Films with (10-10) faces: density of states near the Fermi level, surface energy and work function

The table lists the density of states near the Fermi level, surface energy and work function of 9 films with (10-10) faces. All values were calculated with PBEsol in SIESTA.

```
crystal,crystal structure,film,DOS within 0.2 eV of the Fermi level (states/eV per atom),surface energy (J/m²),work function (eV)
ZrTe(10-10),NiAs type,9.6 Å,0.762,1.0,3.6
BaCu4As2(10-10),R-3m,3.6 Å,0.326,1.3,3.5
RhPb(10-10),P6/mmm,6.5 Å,0.837,1.3,3.8
CoSn(10-10),P6/mmm,15.1 Å,0.829,1.8,4.1
Al2Ru(10-10),CdI2 type,4.9 Å,0.616,1.9,4.3
HfN(10-10),NiAs type,8.2 Å,0.333,2.6,3.2
Zr3CN2(10-10),P-3m1,8.5 Å,0.343,3.1,3.1
Nb2AlC(10-10),P6_3/mmc,10.7 Å,0.579,3.2,3.7
ZrHf2C3(10-10),P-3m1,11.3 Å,0.469,4.3,3.6
```

Among these crystals, the density of states near the Fermi level of RhPb(10-10) is highest, at 0.837 states/eV per atom. The density of states near the Fermi level of BaCu4As2(10-10) is lowest, at 0.326 states/eV per atom. Sorting by work function roughly sorts by density of states near the Fermi level too. Crystals with a larger work function mostly have a higher density of states near the Fermi level. BaCu4As2(10-10) is an exception. Its work function is larger than that of Zr3CN2(10-10) (3.5 eV against 3.1 eV). Yet its density of states near the Fermi level is lower: 0.326 states/eV per atom against 0.343 states/eV per atom.